Computed ionisation energy, surface energy and mean nearest-neighbour distance for a set of films that contain antimony

The following table reports calculated ionisation energy, surface energy and mean nearest-neighbour distance for 16 films that contain antimony. The calculations were made with PBE, and VASP was used throughout.

\begin{tabular}{lrrrrr}
\hline
crystal & crystal structure & film & ionisation energy (eV) & surface energy (J/m²) & mean nearest-neighbour distance (Å) \\
\hline
TiCoSb(110) & half-Heusler & 12.5 Å & 4.316 & 1.73 & 2.4638 \\
Al3SbAsP(11-20) & P3m1 & 6.2 Å & 5.106 & 0.65 & 2.4508 \\
Al3Ga2Sb2As3(010) & Cm & 6.3 Å & 5.042 & 0.59 & 2.5191 \\
Al2SbAs(11-20) & R3m & 8.5 Å & 5.055 & 0.54 & 2.5217 \\
Al2InSb3(010) & Imm2 & 20.2 Å & 4.687 & 0.53 & 2.7167 \\
Ga3SbAsP(100) & Imm2 & 8.2 Å & 4.648 & 0.52 & 2.4596 \\
Al3SbAs2(100) & I-4m2 & 4.2 Å & 5.117 & 0.51 & 2.4613 \\
Ga2SbAs(11-20) & R3m & 8.5 Å & 4.726 & 0.44 & 2.5295 \\
CdSnSbP(11-20) & R3m & 8.7 Å & 4.870 & 0.43 & 2.5917 \\
Ga4InSb5(11-20) & R3m & 8.9 Å & 4.549 & 0.40 & 2.7002 \\
GaInSb2(11-20) & R3m & 11.4 Å & 4.524 & 0.37 & 2.7286 \\
ZnSb(100) & Pbca & 9.4 Å & 4.763 & 0.33 & 2.6509 \\
AlGaIn2Sb4(11-20) & R3m & 4.6 Å & 4.901 & 0.32 & 2.7178 \\
TlSbTe2(11-20) & R-3m & 11.2 Å & 4.300 & 0.30 & 3.0905 \\
InSb3Te4Se2(010) & Cm & 6.3 Å & 4.799 & 0.28 & 2.7268 \\
Bi2Sb2Te3Se3(010) & Cm & 4.2 Å & 5.095 & 0.15 & 2.6995 \\
\hline
\end{tabular}

A tendency is apparent: the mean nearest-neighbour distance is mostly smaller in those crystals where the surface energy is higher. An exception is found in GaInSb2(11-20) and Bi2Sb2Te3Se3(010). The surface energy of GaInSb2(11-20) is higher (0.37 J/m² against 0.15 J/m²), but its mean nearest-neighbour distance, at 2.7286 Å, is larger than that of Bi2Sb2Te3Se3(010), at 2.6995 Å. Of the crystals listed, 3 contain tellurium. Their mean surface energy is 0.24 J/m², compared with 0.57 J/m² for the others.